Calculated values of ionisation energy and minimum direct gap for single layers

Listed below are the ionisation energy and minimum direct gap of 14 single layers, each computed at the PBEsol level with CP2K.

| crystal | ionisation energy (eV) | minimum direct gap (eV) |
|---|---|---|
| TaReSe2S2 | 5.4 | 1.42 |
| CaH2O2 | 4.7 | 4.35 |
| BSb | 4.6 | 0.31 |
| Hf2TiSe3S3 | 5.7 | 0.19 |
| BiSbSe3 | 5.6 | 1.06 |
| ZrSe2 | 5.6 | 1.05 |
| ZrHfSe4 | 5.6 | 0.35 |
| Ge2Sb2S5 | 5.8 | 0.64 |
| Sc2PbTe4 | 5.5 | 1.24 |
| SnSe2 | 6.1 | 1.06 |
| Sn3Se2S4 | 6.5 | 0.93 |
| Sn3Se4S2 | 6.4 | 1.20 |
| ZnGeCl6 | 7.6 | 2.43 |
| PbBi2Te4 | 5.4 | 1.22 |

Among these crystals, the ionisation energy reached its maximum of 7.6 eV for ZnGeCl6 and its minimum of 4.6 eV for BSb. In this set of crystals, the ionisation energy varied without any apparent dependence on the minimum direct gap. The 3 crystals that contain tin had a mean ionisation energy of 6.3 eV, compared with 5.6 eV for the remainder.